### Computed lattice parameter c, lattice parameter b, electron–phonon coupling constant and longitudinal speed of sound of selected crystals of space group P2/m that contain molybdenum

The following table summarises the lattice parameter c, lattice parameter b, electron–phonon coupling constant and longitudinal speed of sound of 9 crystals of space group P2/m that contain molybdenum, each calculated with PBEsol as implemented in the unnamed plane-wave code.

| crystal | c (Å) | b (Å) | electron–phonon coupling λ | longitudinal speed of sound (km/s) |
|---|---|---|---|---|
| TiTaMo2 | 5.27 | 4.36 | 0.81 | 5.205 |
| TiNbMo2 | 5.25 | 4.38 | 0.77 | 5.710 |
| HfNbMo2N4 | 5.74 | 2.92 | 0.70 | 7.566 |
| TiMo3 | 5.14 | 4.39 | 0.44 | 6.234 |
| WMo3 | 5.20 | 4.43 | 0.38 | 6.093 |
| TaNbMo2 | 5.30 | 4.46 | 0.31 | 5.384 |
| NbMo3 | 5.24 | 4.47 | 0.27 | 6.345 |
| NbWMo2 | 5.27 | 4.46 | 0.24 | 5.877 |
| TaWMo2 | 5.26 | 4.46 | 0.19 | 5.492 |

Among the crystals in the table, TiTaMo2 has the largest electron–phonon coupling constant (0.81) and TaWMo2 has the smallest electron–phonon coupling constant (0.19). In most cases, a larger electron–phonon coupling constant goes together with a smaller lattice parameter b. NbMo3 is an exception to this trend: its electron–phonon coupling constant is larger than that of TaWMo2 (0.27 against 0.19), yet its lattice parameter b is larger (4.47 Å against 4.46 Å). For the 3 crystals that contain titanium, the mean electron–phonon coupling constant comes to 0.67. The other crystals give a mean of 0.35.